Table: density, formation energy and volume per atom, crystals that contain titanium

Calculated density, formation energy and volume per atom for 8 crystals that contain titanium (rev-vdW-DF2, VASP 6.6.1). The mean atomic mass is not a calculated result but follows from the formula.

| crystal | structure | density (g/cm³) | formation energy (eV/atom) | mean atomic mass (u) | volume per atom (Å³) |
|---|---|---|---|---|---|
| TiReTe4 | P-3m1 | 7.81 | −0.205 | 124.08 | 26.38 |
| Ti3WTe6Se2 | P3m1 | 6.85 | −0.555 | 104.25 | 25.29 |
| TiW3SeS7 | P3m1 | 6.76 | −0.994 | 75.23 | 18.49 |
| Ti2TaNbSi4 | Pmmm | 6.60 | −0.430 | 60.24 | 15.15 |
| Zr2TiWSe8 | P2/m | 6.40 | −1.003 | 87.16 | 22.60 |
| TiMoSnSe6 | Cm | 6.03 | −0.607 | 81.82 | 22.55 |
| TiAsI | P3m1 | 5.48 | −0.726 | 83.23 | 25.23 |
| TiSiC2 | P-6m2 | 3.63 | 0.212 | 24.99 | 11.44 |

- The highest formation energy in the table is that of TiSiC2 (0.212 eV/atom), the lowest that of Zr2TiWSe8 (−1.003 eV/atom).
- Plotted against the formation energy, the mean atomic mass would show no clear pattern for these entries.
- Averaged over the 4 crystals that contain selenium, the formation energy is −0.790 eV/atom. The remaining crystals average −0.287 eV/atom.